# Debye temperature and mean nearest-neighbour distance of crystals of space group P-62m

Below you'll find the Debye temperature and mean nearest-neighbour distance of 9 crystals of space group P-62m. Everything was calculated in UPET 0.3.1 at the PET-MAD-S 1.6 level.

```
crystal     elastic Debye temperature (K)  mean nearest-neighbour distance (Å)
ZrHf5N6                             540.1                                2.256
Hf3TiMo2N6                          605.1                                2.182
TaN                                 515.6                                2.080
HfRhSi                              399.4                                2.563
LaGaPt                              195.4                                2.857
TaP                                 292.1                                2.429
TaAs                                214.6                                2.526
W2MoN3                              460.5                                2.178
CaCuAs                              344.4                                2.739
```

Debye temperature and mean nearest-neighbour distance mostly pull in opposite directions in this table. ZrHf5N6 and W2MoN3 don't follow the trend. The Debye temperature of ZrHf5N6 is 540.1 K, that of W2MoN3 460.5 K, yet ZrHf5N6 has the larger mean nearest-neighbour distance: 2.256 Å against 2.178 Å. Averaged over the 4 crystals that contain nitrogen, Debye temperature comes to 530.3 K. For all the others it's 289.2 K.